We calculate the defect formation energy, maximum shift of a host atom and maximum gap near the Fermi level of 6 point defects in crystals that contain iodine with PBE+D3(BJ), running the unnamed code, and collect the results in this table.

```
crystal    crystal structure                                      defect  defect formation energy (eV)  max. shift of a host atom (Å)  max. gap near the Fermi level (eV)
NbI2O                     C2                Nb vacancy, cell of 31 atoms                           5.4                           0.47                                 0.4
CdPbI4                  R-3m  I vacancy (next to 3 Cd), cell of 23 atoms                           3.1                           0.22                                 1.7
Bi2I5Br                   Cm           Bi interstitial, cell of 25 atoms                           1.5                           1.93                                 0.9
NaI                rock salt                 I vacancy, cell of 31 atoms                           1.0                           0.12                                 2.7
Sb2SeSI2              P2_1/m          Se-on-S antisite, cell of 24 atoms                           0.2                           0.06                                 1.3
BiSb2I2Br             Pmn2_1            I interstitial, cell of 37 atoms                          -0.6                           2.45                                 0.4
```

As a rule, though not without exceptions, the maximum shift of a host atom is smaller where the maximum gap near the Fermi level is larger. The I vacancy in CdPbI4 and the Se-on-S antisite in Sb2SeSI2 run against this tendency: the I vacancy in CdPbI4 has the larger maximum gap near the Fermi level (1.7 eV against 1.3 eV), yet its maximum shift of a host atom is larger (0.22 Å against 0.06 Å).

The defects are neutral, and their energies refer to atoms exchanged with the pure elements.